Surface energy and mean nearest-neighbour distance of films that contain germanium

Here are 12 films that contain germanium with their surface energy and mean nearest-neighbour distance, all calculated with SevenNet-0 in SevenNet.

```
crystal         crystal structure    film  surface energy (J/m²)  mean nearest-neighbour distance (Å)
TiCoGe(10-10)               P-62m  15.8 Å                  1.953                                2.452
GeTe(10-10)             NiAs type   7.4 Å                  0.189                                2.862
Y2Al2SiGe(010)               Amm2   6.0 Å                  1.097                                2.752
MnAlGe(100)                P4/nmm   7.7 Å                  0.988                                2.480
W2Si3Ge(010)                 Amm2   9.1 Å                  1.062                                2.549
TiPdGe(10-10)               P-62m   3.8 Å                  1.446                                2.565
GeO2(110)                   I-42d   5.4 Å                  1.348                                1.709
PtGe2(010)                   Pnnm  15.5 Å                  0.795                                2.519
Ni2SiGe(010)               Pmn2_1  10.8 Å                  1.309                                2.346
CaGe2(10-10)               P6_3mc   3.5 Å                  0.628                                2.735
MgGeN2(11-20)                P3m1   9.6 Å                  1.022                                1.870
Ag4GeCS6(010)                  Cm  11.8 Å                  0.036                                2.130
```

The surface energy ranges from 0.036 J/m² for Ag4GeCS6(010) up to 1.953 J/m² for TiCoGe(10-10). The mean nearest-neighbour distance tells you little about the surface energy here. The two show no clear link in this table. Nearly the same mean nearest-neighbour distance, 2.452 Å for TiCoGe(10-10) and 2.480 Å for MnAlGe(100), comes here with clearly different values of surface energy: 1.953 J/m² and 0.988 J/m².